### Computed minimum direct gap and density for a set of crystals of three elements

The minimum direct gap and density given here for 20 crystals of three elements were obtained by calculation, with r2SCAN+D4 as the method and the unnamed code as the code.

| crystal | structure | minimum direct gap (eV) | density (g/cm³) |
|---|---|---|---|
| LuGaO3 | R-3 | 4.63 | 8.504 |
| RbClO3 | R3m | 5.64 | 3.309 |
| BaSrO4 | Cmmm | 3.07 | 5.246 |
| InAlN2 | P3m1 | 1.42 | 5.496 |
| GaCuO2 | R-3m | 2.25 | 6.363 |
| ThSiO4 | I4_1/amd | 5.72 | 6.692 |
| Ca2SiO4 | I4/mmm | 5.72 | 3.892 |
| Na2SO4 | Fddd | 6.03 | 2.734 |
| Mg2Zn3Te5 | R3m | 1.97 | 4.851 |
| In7As6P | R3m | 0.23 | 5.478 |
| MgZn4O5 | C2/m | 2.46 | 6.360 |
| AlBAs2 | R3m | 0.91 | 4.298 |
| Mg3ZnO4 | Cmmm | 4.30 | 4.502 |
| CdHgS2 | R3m | 0.53 | 6.161 |
| GaBAs2 | R3m | 0.65 | 5.331 |
| Ag3SI | R3 | 1.43 | 6.924 |
| GaInS2 | P6_3mc | 1.51 | 4.292 |
| In2AsP | P3m1 | 0.56 | 5.194 |
| Ga5InN6 | P3m1 | 1.22 | 6.355 |
| Ga3AlN4 | C2/m | 2.28 | 6.733 |

No clear connection between the minimum direct gap and the density can be seen in these results. Of the crystals in the table, LuGaO3 has the highest density, at 8.504 g/cm³, and Na2SO4 the lowest density, at 2.734 g/cm³.